This page collects calculated effective electron mass and band gap for 15 crystals of space group R3m that contain sulfur. The calculations used PBE in CP2K. The geometries come from an earlier relaxation with PBEsol. The mean atomic mass is not a calculated result. It follows from the formula. Calculations like these do not show which crystals can be made. A few of the crystals listed exist only on paper.

```
crystal      electron mass (mₑ)  band gap (eV)  mean atomic mass (u)
Sn4SeS7                    0.39           0.92                 64.85
YAgSO                      0.27           0.99                 61.21
Mg5SeS4                    0.24           2.61                 32.87
Mg2Zn3S5                   0.20           2.34                 40.51
Mg4Zn4Se3S5                0.18           1.80                 47.25
Mg2Zn3SeS4                 0.18           1.82                 45.20
Mg4Cd4Se3S5                0.17           1.09                 59.00
Mg4Cd3Se3S4                0.17           1.24                 57.11
Zn5SeS4                    0.16           1.63                 53.41
Zn4CdSeS4                  0.15           1.45                 58.11
GePbTeS                    0.14           0.40                109.87
Zn3CdHgS5                  0.13           0.76                 66.94
Zn4Cd3Se3S4                0.11           0.77                 68.85
Cd5SeS4                    0.11           0.79                 76.93
Cd5Te4S                    0.06           0.34                110.45
```

A larger effective electron mass mostly goes with a lower mean atomic mass here. The tendency does not hold for Sn4SeS7 compared with Zn5SeS4. Sn4SeS7 has the larger effective electron mass, 0.39 mₑ against 0.16 mₑ. Its mean atomic mass of 64.85 u is still higher than the 53.41 u of Zn5SeS4. 7 crystals in the table contain cadmium. Their mean effective electron mass is 0.13 mₑ, compared with 0.22 mₑ for the remaining ones. The largest effective electron mass in the table belongs to Sn4SeS7, at 0.39 mₑ. The smallest belongs to Cd5Te4S, at 0.06 mₑ.